## Mean nearest-neighbour distance, minimum optical phonon frequency and lattice parameter b for a set of crystals of space group P2/m

The table lists 11 crystals of space group P2/m together with their mean nearest-neighbour distance, minimum optical phonon frequency and lattice parameter b, calculated with SevenNet-l3i5+D3(BJ) in SevenNet 0.13.0.

| crystal | mean nearest-neighbour distance (Å) | min. optical phonon at Γ (cm⁻¹) | b (Å) |
|---|---|---|---|
| TiPtS4 | 2.40 | -75.7 | 3.469 |
| Sc5AlN6 | 2.18 | 138.5 | 3.123 |
| Cd4SiGeO8 | 1.99 | 76.6 | 2.993 |
| Sc5InN6 | 2.24 | 129.2 | 3.194 |
| Cd4SiSnO8 | 2.05 | -139.2 | 3.082 |
| BiSbTe3 | 3.05 | 37.6 | 4.324 |
| ScAlCu2O4 | 1.88 | 51.9 | 3.019 |
| Sc5GaN6 | 2.21 | 85.1 | 3.146 |
| HfSnS4 | 2.55 | 67.6 | 3.626 |
| InAgH4O4 | 1.24 | -190.7 | 3.471 |
| PtSnS4 | 2.44 | 81.1 | 3.617 |

Within this table, the mean nearest-neighbour distance and the minimum optical phonon frequency show no clear relation. The mean minimum optical phonon frequency is 117.6 cm⁻¹ over the 3 crystals that contain nitrogen and -11.3 cm⁻¹ over the remaining ones.

In the table, negative frequencies denote imaginary modes. Their presence shows that the structure is not stable in the form considered.